## Table of change in volume per atom and density of states near the Fermi level: point defects in crystals that contain tin

For 15 point defects in crystals that contain tin, the change in volume per atom and density of states near the Fermi level were calculated with rev-vdW-DF2, using VASP. The values are collected below.

| crystal | crystal structure | defect | change in volume (%) | DOS within 0.4 eV of the Fermi level (states/eV per atom) |
|---|---|---|---|---|
| GeSnSe4 | P-3m1 | Ga-doped, cell of 24 atoms | −3.81 | 0.47 |
| CuSn5O6 | P4mm | 20% Ga | −3.02 | 0.13 |
| SnO | P4/nmm | 6.25% Sb | −2.54 | 0.07 |
| PtSnSe4 | P2/m | Sb-doped, cell of 24 atoms | −0.78 | 0.26 |
| CuSn3O4 | P4mm | Li-doped, cell of 32 atoms | −0.50 | 0.20 |
| Cd2Sn2Se3S | Pm | 12.5% Ga | −0.41 | 0.17 |
| NbSnS4 | P3m1 | V-doped, cell of 24 atoms | −0.25 | 0.31 |
| WSnTe4 | P-6m2 | In-doped, cell of 24 atoms | −0.01 | 0.40 |
| PtSnTe2S2 | P2/m | 25% Br | 0.11 | 0.33 |
| NbW2SnS8 | P-6m2 | P-doped, cell of 36 atoms | 0.11 | 0.27 |
| GeSn3C2 | P3m1 | 8.33% B | 0.30 | 0.14 |
| Si4Ge3Sn | P3m1 | 6.25% Al | 0.63 | 0.10 |
| MoSnSe4 | P-6m2 | Sb-doped, cell of 24 atoms | 0.64 | 0.36 |
| HfTaSnSe6 | P3m1 | Bi-doped, cell of 36 atoms | 1.09 | 0.35 |
| Si3Ge5Sn3C | P3m1 | 20% Al | 1.28 | 0.19 |

- The changes in volume per atom do not follow the densities of states near the Fermi level in any clear way in these data.
- Split by whether they contain oxygen, the crystals give mean densities of states near the Fermi level of 0.13 states/eV per atom (the 3 that do) and 0.28 states/eV per atom (the rest).
- The density of states near the Fermi level ranges from 0.07 states/eV per atom for SnO with 6.25% Sb up to 0.47 states/eV per atom for Ga-doped GeSnSe4.